This section reports band gaps of 13 crystals of space group C2/c, computed with PBE in CP2K 2026.2. The crystal structures had been relaxed with r2SCAN before these calculations. Mean atomic masses in the table are derived from the formulae, not from the calculations.

| crystal | mean atomic mass (u) | band gap (eV) |
|---|---|---|
| Al2SiO5 | 20.3 | 5.9 |
| Al2Si2O7 | 20.2 | 5.3 |
| Si2GeO6 | 25.0 | 3.6 |
| TiSi2O6 | 22.2 | 3.4 |
| Si2SnO6 | 30.1 | 3.2 |
| NaMgAlO3 | 20.4 | 2.7 |
| NaMgAlS3 | 28.4 | 2.2 |
| KSbS2 | 56.2 | 1.6 |
| NaMgAlSe3 | 51.9 | 1.2 |
| Y3InN4 | 54.7 | 1.2 |
| Ta3WC4 | 96.8 | 0.0 |
| Ta3NbN4 | 86.5 | 0.0 |
| Ta2VC3 | 74.8 | 0.0 |

Along NaMgAlO3 2.7 eV, NaMgAlS3 2.2 eV, NaMgAlSe3 1.2 eV, the band gap drops from one member to the next. Crystals with a higher mean atomic mass tend to have a smaller band gap, though not in every case.

A counterexample is Si2GeO6 against NaMgAlO3: its mean atomic mass is higher (25.0 u against 20.4 u), but its band gap of 3.6 eV is larger than the 2.7 eV of NaMgAlO3. The 5 crystals that contain silicon have a mean band gap of 4.3 eV. For the others the mean is 1.1 eV. The mean atomic mass of Al2Si2O7 (20.2 u) is close to that of NaMgAlO3 (20.4 u), while their band gaps differ markedly: 5.3 eV against 2.7 eV.